The table below lists the mean nearest-neighbour distances of 9 crystals of space group P-3m1, calculated with PBE in Quantum ESPRESSO. Keep in mind that the mean atomic mass comes straight from the formula, not from the calculations.

| crystal | mean nearest-neighbour distance (Å) | mean atomic mass (u) |
|---|---|---|
| Rb2PtSi2 | 2.7214 | 84 |
| Sn2PbS3 | 2.9412 | 90 |
| Pt2Ru3 | 2.5433 | 139 |
| Cs3ScV2O8 | 2.0583 | 48 |
| K2PtSi2 | 2.6603 | 66 |
| K3ScV2O8 | 1.9634 | 28 |
| TiAl4C4 | 2.0172 | 23 |
| Nb3Al2Mo3C4 | 2.2620 | 56 |
| Na2PtSi2 | 2.5524 | 59 |

Crystals with a higher mean atomic mass mostly have a larger mean nearest-neighbour distance as well. Pt2Ru3 and Rb2PtSi2 go against this: Pt2Ru3 has a mean atomic mass of 139 u and Rb2PtSi2 one of 84 u, but the mean nearest-neighbour distance is 2.5433 Å for Pt2Ru3 and 2.7214 Å for Rb2PtSi2, so that of Pt2Ru3 is smaller.

Sn2PbS3 has the largest mean nearest-neighbour distance in the table, at 2.9412 Å, and K3ScV2O8 the smallest, at 1.9634 Å. In the series Na2PtSi2 2.5524 Å, K2PtSi2 2.6603 Å, Rb2PtSi2 2.7214 Å, only one element changes, moving down its group, and the mean nearest-neighbour distance goes up at every step.